## Calculated minimum direct gap, longitudinal speed of sound and maximum zone-centre phonon frequency without LO shift for crystals of two elements

Listed below are 18 crystals of two elements together with their minimum direct gap, longitudinal speed of sound and maximum zone-centre phonon frequency without LO shift. All values were obtained from r2SCAN calculations performed in VASP.

| crystal | minimum direct gap (eV) | longitudinal speed of sound (km/s) | max. phonon at Γ, no LO shift (cm⁻¹) |
|---|---|---|---|
| CsCl (rock salt) | 5.5 | 2.7 | 103.06 |
| CuI (zinc blende) | 1.7 | 3.4 | 129.71 |
| RbF (rock salt) | 6.5 | 3.6 | 160.02 |
| Sr3As2 (R-3c) | 1.3 | 3.8 | 162.78 |
| MgTe (wurtzite) | 3.2 | 3.9 | 266.43 |
| SiSn (wurtzite) | 0.4 | 5.2 | 348.91 |
| SiO2 (I-42d) | 6.5 | 5.5 | 1137.85 |
| Si3As4 (P-43m) | 0.8 | 5.5 | 431.99 |
| BeSe (zinc blende) | 5.0 | 6.1 | 493.41 |
| MgS (zinc blende) | 4.2 | 6.6 | 338.83 |
| CaF2 (fluorite) | 8.2 | 6.9 | 327.12 |
| Si3Ge (Fmm2) | 0.5 | 7.1 | 508.97 |
| YN (rock salt) | 1.0 | 7.7 | 205.85 |
| Al2O3 (Cmc2_1) | 5.0 | 7.9 | 1063.68 |
| TiO2 (C2/m) | 3.4 | 8.9 | 851.65 |
| FeP2 (Pnnm) | 0.9 | 9.0 | 497.18 |
| Si7C (I-42m) | 0.6 | 9.6 | 691.79 |
| AlN (rock salt) | 6.6 | 12.1 | 474.93 |

As a tendency, the longitudinal speed of sound is higher for crystals whose maximum zone-centre phonon frequency without LO shift is higher. SiO2 and AlN run against the tendency: with a maximum zone-centre phonon frequency without LO shift of 1137.85 cm⁻¹ against 474.93 cm⁻¹, SiO2 has the higher maximum zone-centre phonon frequency without LO shift, whereas its longitudinal speed of sound, 5.5 km/s against 12.1 km/s, is lower.